# Results for gallium-doped crystals that contain carbon: substitution energy, maximum gap near the Fermi level and change in volume per atom

The following table gives calculated values for 8 gallium-doped crystals that contain carbon: the substitution energy, maximum gap near the Fermi level and change in volume per atom, obtained with PBEsol in the unnamed code.

```
crystal   crystal structure                                                                 defect  substitution energy (eV)  max. gap near the Fermi level (eV)  change in volume (%)
AgBC4N4               P-43m                                             Ga-doped, cell of 40 atoms                      1.33                                 4.0                 5.332
ZrSiC2                  R3m                                             Ga-doped, cell of 28 atoms                      1.60                                 1.1                 1.190
ZnCN2                 I-42d                                             Ga-doped, cell of 48 atoms                      1.60                                 2.3                −0.292
HfSiC2               Cmc2_1  Ga-doped, +1.5% biaxial strain in the (10-10) plane, cell of 32 atoms                      1.65                                 1.0                 0.546
SiC                wurtzite  Ga-doped, −0.75% biaxial strain in the (0001) plane, cell of 36 atoms                      2.59                                 1.9                 0.702
CaZnC2O6                R-3                                             Ga-doped, cell of 40 atoms                      2.83                                 3.6                 2.073
Y2C3N6                 C2/m                                             Ga-doped, cell of 33 atoms                      3.38                                 2.5                 2.072
CN                     Pnnm                                             Ga-doped, cell of 64 atoms                      4.43                                 2.8                 3.385
```

The change in volume per atom does not rise or fall with the substitution energy in any consistent manner here. No crystal in the table has a substitution energy above that of Ga-doped CN, which is 4.43 eV, and none has one below that of Ga-doped AgBC4N4, which is 1.33 eV.

The defects are neutral, and their energies are for atoms exchanged with the pure elements.